## Results for crystals of space group Cm that contain sulfur: mean nearest-neighbour distance and effective hole mass

We calculated mean nearest-neighbour distance and effective hole mass for 13 crystals of space group Cm that contain sulfur. The method was rev-vdW-DF2 and the program was VASP. The results are collected in the table below.

| crystal | mean nearest-neighbour distance (Å) | hole mass (mₑ) |
|---|---|---|
| Al3PSeS2 | 2.318 | 0.932 |
| Ga2SeS | 2.412 | 0.337 |
| GaIn3S4 | 2.468 | 0.241 |
| Mo4Te2SeS5 | 2.472 | 1.108 |
| W3Se5S | 2.488 | 0.869 |
| W2TeSe2S | 2.514 | 0.995 |
| Mo4Te4Se3S | 2.572 | 1.816 |
| BiSbS3 | 2.580 | 1.775 |
| Mo4Te5Se2S | 2.593 | 1.520 |
| In4Se3S | 2.626 | 0.118 |
| Sn4Se5S3 | 2.667 | 0.823 |
| Sn8TeS7 | 2.674 | 1.023 |
| Sn8Se3S5 | 2.680 | 0.336 |

We find no clear trend connecting mean nearest-neighbour distance and effective hole mass for these crystals. The mean nearest-neighbour distance alone does not fix the effective hole mass. Sn8TeS7 and Sn8Se3S5 have a similar mean nearest-neighbour distance, 2.674 Å and 2.680 Å, and still a clearly different effective hole mass, 1.023 mₑ and 0.336 mₑ. The largest mean nearest-neighbour distance in this set belongs to Sn8Se3S5, and the smallest mean nearest-neighbour distance belongs to Al3PSeS2. Their values are 2.680 Å and 2.318 Å.